Listed here are 10 crystals of four elements with their mean nearest-neighbour distance and density, as calculated with PET-OMat-S in UPET 0.3.1. Of the quantities listed, only the mean atomic mass is not a calculated value, because it is given by the formula.

| crystal | mean nearest-neighbour distance (Å) | mean atomic mass (u) | density (g/cm³) |
|---|---|---|---|
| ScTaPd2Sn2 (R3m) | 2.691 | 113 | 8.925 |
| TiTaSi3Ge (C222) | 2.576 | 64 | 7.165 |
| Ga5InSb3As3 (Cm) | 2.567 | 88 | 5.233 |
| CrMoGe2S2 (P2/m) | 2.362 | 60 | 5.609 |
| K2NaScF6 (P4/mmm) | 2.247 | 26 | 2.684 |
| Ba2SrTi3O9 (P4/mmm) | 2.156 | 43 | 5.606 |
| Sr2NiTeO6 (C2/m) | 2.081 | 46 | 5.904 |
| NbVIr2O8 (Pm) | 1.974 | 55 | 8.044 |
| TaNbSi2C4 (P3m1) | 1.971 | 47 | 6.290 |
| ZnCdGe4O10 (Amm2) | 1.879 | 39 | 5.539 |

The mean nearest-neighbour distance ranges from 1.879 Å for ZnCdGe4O10 to 2.691 Å for ScTaPd2Sn2. A higher mean atomic mass mostly goes with a larger mean nearest-neighbour distance in this table. The tendency does not hold for TaNbSi2C4 and K2NaScF6: with 47 u the mean atomic mass of TaNbSi2C4 is higher than the 26 u of K2NaScF6, while the mean nearest-neighbour distance of TaNbSi2C4, 1.971 Å, is smaller than that of K2NaScF6, 2.247 Å.